Computed densities of states near the Fermi level for a set of crystals that contain copper

For 8 crystals that contain copper, the densities of states near the Fermi level were calculated with optB88-vdW, using SIESTA 5.4.2. The results are given in the table below. Before these calculations, the structures were relaxed with r2SCAN. Unlike the other columns, the mean atomic mass comes from the formula alone, not from the calculations.

```
crystal     structure  mean atomic mass (u)  DOS within 0.2 eV of the Fermi level (states/eV per atom)
TaAlCu           Imma                    90                                                        0.5
Cu5Sn             R32                    73                                                        0.3
Sc4Zn2CuIr       R-3m                    71                                                        0.6
Al3Cu2Pt         Fmm2                    67                                                        0.4
CaCu2Ge2       I4/mmm                    62                                                        0.3
AlCuMo           Imma                    62                                                        0.5
TiAlCu           Imma                    46                                                        0.8
CaCuP        P6_3/mmc                    45                                                        0.1
```

At the upper end of the density of states near the Fermi level values is TiAlCu, with 0.8 states/eV per atom. At the lower end is CaCuP, with 0.1 states/eV per atom. No consistent pattern links the mean atomic mass to the density of states near the Fermi level here. Of the crystals in the table, 4 contain aluminium. Their mean density of states near the Fermi level is 0.6 states/eV per atom, while the remaining crystals average 0.3 states/eV per atom.